**Calculated ionisation energy and band gap for films that contain sulfur**

For 7 films that contain sulfur, I calculated ionisation energy and band gap with PBEsol in GPAW, and the table collects them.

| crystal | crystal structure | film | ionisation energy (eV) | band gap (eV) |
|---|---|---|---|---|
| LiCuS(101) | P4_2/mmc | 9.5 Å | 3.5 | 0.839 |
| PbSnS2(110) | P4/mmm | 8.7 Å | 3.8 | 0.184 |
| CuAgS(010) | Cmcm | 13.5 Å | 4.8 | 0.214 |
| Sn2SeS(100) | Pmn2_1 | 8.2 Å | 5.1 | 0.953 |
| Li3PS4(100) | I-42m | 5.5 Å | 5.7 | 2.674 |
| CdS(110) | zinc blende | 12.4 Å | 6.0 | 1.458 |
| MgZn2HgS4(11-20) | P3m1 | 5.9 Å | 6.1 | 2.218 |

Crystals with a higher ionisation energy mostly have a larger band gap as well, though not in every case. Compare PbSnS2(110) with LiCuS(101): PbSnS2(110) has the higher ionisation energy, 3.8 eV against 3.5 eV, while its band gap of 0.184 eV is smaller than the 0.839 eV of LiCuS(101). Of all entries, Li3PS4(100) shows the largest band gap, 2.674 eV, and PbSnS2(110) the smallest, 0.184 eV.